### Crystals that contain indium: mean nearest-neighbour distance, longitudinal speed of sound and transverse speed of sound

Below are SevenNet-l3i5 results for 15 crystals that contain indium. The calculations were run in SevenNet and give the mean nearest-neighbour distance, longitudinal speed of sound and transverse speed of sound of each crystal.

```
crystal,structure,mean nearest-neighbour distance (Å),longitudinal speed of sound (km/s),transverse speed of sound (km/s)
InCoAu2Bi,P3m1,2.76,2.1,0.9
InAu2Pd,P3m1,2.83,2.9,1.1
AlGaIn4Bi4P2,C222,2.73,3.2,1.5
AlGaIn2Sb4,R3m,2.75,3.3,1.7
GaIn3Sb2As2,R3m,2.69,3.4,1.8
InAs,rock salt,2.88,3.6,1.8
Ga4In2As5P,Cm,2.49,4.4,2.4
Ga4In2As3P3,Cm,2.45,4.7,2.7
Al5InSb2As4,C222,2.56,4.7,2.4
Na4InBH8Cl2O8,P-4m2,1.39,4.7,2.6
AlIn6N7,C2/m,2.23,5.5,3.0
AlIn3N4,P-43m,2.02,6.0,3.1
Al3In2CuO8,Cm,1.90,6.4,3.1
ScInSi2O7,C2,1.73,7.6,4.0
Al3InO6,R3,1.91,8.3,4.6
```

The mean nearest-neighbour distance of InAs is the largest in this set, at 2.88 Å. At the other end, Na4InBH8Cl2O8 has a mean nearest-neighbour distance of 1.39 Å. There is an inverse tendency between transverse speed of sound and mean nearest-neighbour distance. Crystals with a higher transverse speed of sound mostly show a smaller mean nearest-neighbour distance. The trend does not hold for AlIn3N4 and Na4InBH8Cl2O8. AlIn3N4 has a higher transverse speed of sound than Na4InBH8Cl2O8 (3.1 km/s and 2.6 km/s). Its mean nearest-neighbour distance of 2.02 Å is still larger than the 1.39 Å of Na4InBH8Cl2O8. InAs and AlGaIn4Bi4P2 form another exception. The transverse speed of sound of InAs (1.8 km/s) is higher than that of AlGaIn4Bi4P2 (1.5 km/s). The mean nearest-neighbour distance of InAs (2.88 Å) is, however, larger than that of AlGaIn4Bi4P2 (2.73 Å). Some of these crystals exist only on paper. Calculations of this kind do not show whether all of them can be made.